The table holds the elastic constant C11, Young's modulus, maximum zone-centre phonon frequency without LO shift and longitudinal speed of sound of 13 crystals of space group Pa-3. All values are my own calculations with PET-OMAD-S, run in UPET 0.3.1.

```
crystal  C11 (GPa)  Young's modulus (GPa)  max. phonon at Γ, no LO shift (cm⁻¹)  longitudinal speed of sound (km/s)
MgTe2         73.0                  59.98                                 226.8                                 3.7
AuSb2        120.8                  66.03                                 158.3                                 3.4
PtBi2        125.6                  74.54                                 141.2                                 3.0
NiSe2        176.1                 123.14                                 220.0                                 4.8
PtSb2        184.3                 132.66                                 188.6                                 4.0
NiAs2        214.6                 139.99                                 272.5                                 5.1
PdAs2        214.9                 143.07                                 257.9                                 4.9
PtAs2        274.6                 195.70                                 274.9                                 4.8
NiP2         315.7                 215.10                                 469.9                                 7.4
OsSe2        325.1                 244.95                                 265.7                                 5.1
RuS2         397.4                 291.37                                 420.9                                 7.2
GeO2         456.0                 379.16                                 684.7                                 8.3
SiO2         646.2                 543.46                                 806.1                                11.8
```

The ranking by Young's modulus matches the ranking by elastic constant C11 exactly. The highest Young's modulus here belongs to SiO2, at 543.46 GPa. At the other end is MgTe2, with 59.98 GPa. I find the Young's modulus increasing at every step of the series NiAs2 139.99 GPa, PdAs2 143.07 GPa, PtAs2 195.70 GPa.